Table of lattice parameter a and elastic constant C33 for crystals of space group P3m1 that contain carbon

The table lists the lattice parameter a and elastic constant C33 of 10 crystals of space group P3m1 that contain carbon. All values were calculated with PET-OMat-S in UPET 0.3.1.

```
crystal,a (Å),C33 (GPa)
ZrCr3CN3,2.8288,659
VSi4C5,3.0976,454
WGeC2,3.2025,393
TiTaNb2C2,3.1151,371
HfNb2CN2,3.1918,368
Si4GeSnC4,3.2914,315
Al5Ga5C6N2,3.3286,261
VGaSiC,3.2187,217
Ti2CrSiC4,3.2646,206
MoSnPbC,3.3260,49
```

In most cases a larger lattice parameter a goes with a lower elastic constant C33. This is a tendency, not a law. Compare Si4GeSnC4 and VGaSiC. The lattice parameter a of Si4GeSnC4 is larger: 3.2914 Å against 3.2187 Å. But its elastic constant C33 is higher: 315 GPa against 217 GPa. The largest lattice parameter a belongs to Al5Ga5C6N2, at 3.3286 Å. The smallest lattice parameter a belongs to ZrCr3CN3, at 2.8288 Å.